Films with (110) faces: ionisation energy and minimum direct gap

Given below: ionisation energy and minimum direct gap of 8 films with (110) faces. All values were calculated with BLYP, using SIESTA. The crystal structures were relaxed beforehand with PBE.

| crystal | crystal structure | film | ionisation energy (eV) | minimum direct gap (eV) |
|---|---|---|---|---|
| SiO2(110) | C222_1 | 13.2 Å | 6.3 | 1.501 |
| InP(110) | – | 8 Å, P at the surface | 4.9 | 1.251 |
| Pb6SeS5(110) | P2/m | 7.4 Å | 4.7 | 1.023 |
| In2SbP(110) | – | 8 Å, Sb at the surface | 3.9 | 0.670 |
| In2PN(110) | – | 8 Å, N at the surface | 4.5 | 0.226 |
| Cs3K2Cl5(110) | P4/mmm | 8.6 Å | 4.8 | 4.509 |
| Lu2Si2O7(110) | C2/m | 10.7 Å | 6.2 | 4.116 |
| In2AsP(110) | – | 8 Å, As at the surface | 4.6 | 1.088 |

Minimum direct gap and ionisation energy mostly rise together: a larger minimum direct gap usually means a higher ionisation energy. An exception: the minimum direct gap of Cs3K2Cl5(110) is larger than that of SiO2(110) (4.509 eV against 1.501 eV), but its ionisation energy is lower (4.8 eV against 6.3 eV).